Below are 7 point defects in crystals that contain ruthenium with their density of states near the Fermi level, change in volume per atom, substitution energy and distance to the site's neighbours, each calculated with PBE using VASP.

| crystal | crystal structure | defect | DOS within 0.4 eV of the Fermi level (states/eV per atom) | change in volume (%) | substitution energy (eV) | mean distance to neighbours (Å) |
|---|---|---|---|---|---|---|
| SrNbRu2Si2 | P4mm | Zr-doped, cell of 24 atoms | 0.762 | 0.8 | -1.4 | 2.912 |
| PdRuSi4 | R-3m | As-doped, cell of 24 atoms | 0.343 | 1.1 | 0.4 | 2.743 |
| Ti2RuRe | Heusler | W-doped, cell of 32 atoms | 0.698 | 0.4 | 1.1 | 2.713 |
| Ru | hcp | Co-doped, cell of 36 atoms | 0.847 | -0.6 | 0.4 | 2.672 |
| AlRu | CsCl type | Ir-doped, cell of 32 atoms | 0.719 | 0.0 | -0.8 | 2.613 |
| NiRuSi4 | P4/mmm | Ag-doped, cell of 24 atoms | 0.279 | 2.2 | 2.2 | 2.587 |
| Ir3RuO8 | Cmmm | Nb-doped, cell of 24 atoms | 0.462 | 1.5 | -5.4 | 1.995 |

Of all entries, Co-doped Ru has the highest density of states near the Fermi level (0.847 states/eV per atom) and Ag-doped NiRuSi4 the lowest density of states near the Fermi level (0.279 states/eV per atom). The change in volume per atom and the density of states near the Fermi level mostly run in opposite directions: a larger change in volume per atom usually comes with a lower density of states near the Fermi level. Zr-doped SrNbRu2Si2 runs against this trend. Its change in volume per atom is larger than that of W-doped Ti2RuRe (0.8 % against 0.4 %), yet its density of states near the Fermi level is higher (0.762 states/eV per atom against 0.698 states/eV per atom).